The table lists the formation energy, Fermi velocity and volume per atom of 7 crystals that contain calcium, calculated with LDA in CP2K. Unlike the other columns, the mean atomic mass comes from the formula, not from the calculations.

```
crystal           formation energy (eV/atom)  mean Fermi velocity (×10⁵ m/s)  volume per atom (Å³)  mean atomic mass (u)
Ca2SnSb (Amm2)                         -0.79                             4.9                 27.94                    80
Ca2InSb (Amm2)                         -0.78                             3.6                 28.14                    79
CaCd (CsCl type)                       -0.39                             7.0                 25.77                    76
Ca2GaSb (Amm2)                         -0.78                             3.5                 25.99                    68
CaGe2 (P6/mmm)                         -0.41                             8.0                 22.05                    62
CaGe2 (I4/mmm)                         -0.34                             8.9                 20.87                    62
CaScSiH (P-6m2)                        -0.53                             4.1                 17.89                    29
```

Crystals with a higher formation energy tend to have a higher Fermi velocity as well. The trend does not hold for Ca2InSb relative to Ca2SnSb. The formation energy is higher for Ca2InSb (-0.78 eV/atom) than for Ca2SnSb (-0.79 eV/atom), while the Fermi velocity is lower for Ca2InSb (3.6 ×10⁵ m/s) than for Ca2SnSb (4.9 ×10⁵ m/s). CaGe2 (I4/mmm) has the highest Fermi velocity in the table, at 8.9 ×10⁵ m/s, and Ca2GaSb the lowest, at 3.5 ×10⁵ m/s.

Calculated with LDA, volumes are usually slightly below measured values and densities slightly above.